Results for crystals that contain tellurium, elastic constant C33 and longitudinal speed of sound

What follows is a table of elastic constant C33 and longitudinal speed of sound for 15 crystals that contain tellurium, computed with PBE in GPAW.

<table>
<tr><th>crystal</th><th>structure</th><th>C33 (GPa)</th><th>longitudinal speed of sound (km/s)</th></tr>
<tr><td>HgTe</td><td>P3_121</td><td>33</td><td>1.63</td></tr>
<tr><td>Mg2HgTe2Se</td><td>I-4m2</td><td>43</td><td>3.33</td></tr>
<tr><td>MgHg2Te3</td><td>I-4m2</td><td>43</td><td>2.87</td></tr>
<tr><td>HgCdTe2</td><td>P-4m2</td><td>45</td><td>2.85</td></tr>
<tr><td>Cd2HgTe3</td><td>I-4m2</td><td>46</td><td>2.93</td></tr>
<tr><td>MgCdTe2</td><td>R3m</td><td>57</td><td>3.34</td></tr>
<tr><td>MgCdTe2</td><td>P3m1</td><td>58</td><td>3.33</td></tr>
<tr><td>MgHg2Te2Se</td><td>P3m1</td><td>60</td><td>2.92</td></tr>
<tr><td>CdTe</td><td>wurtzite</td><td>63</td><td>3.11</td></tr>
<tr><td>Cd2TeS</td><td>R3m</td><td>72</td><td>3.42</td></tr>
<tr><td>ZnCd2Te2Se</td><td>P3m1</td><td>74</td><td>3.39</td></tr>
<tr><td>NbTe4</td><td>P4/mcc</td><td>80</td><td>3.00</td></tr>
<tr><td>ScCuTe2</td><td>P3m1</td><td>84</td><td>3.85</td></tr>
<tr><td>Mg2TeSe</td><td>P-6m2</td><td>110</td><td>4.33</td></tr>
<tr><td>Sn2TeS</td><td>P4/mmm</td><td>118</td><td>3.80</td></tr>
</table>

Of all entries, Mg2TeSe shows the highest longitudinal speed of sound, 4.33 km/s, and HgTe the lowest, 1.63 km/s. Mostly, the crystals with a higher longitudinal speed of sound also show a higher elastic constant C33. Not every crystal follows the trend. For Mg2HgTe2Se the longitudinal speed of sound is 3.33 km/s, higher than the 2.92 km/s of MgHg2Te2Se, and still its elastic constant C33 (43 GPa) is lower than that of MgHg2Te2Se (60 GPa). The 6 crystals that contain mercury have a mean longitudinal speed of sound of 2.75 km/s, the others one of 3.51 km/s.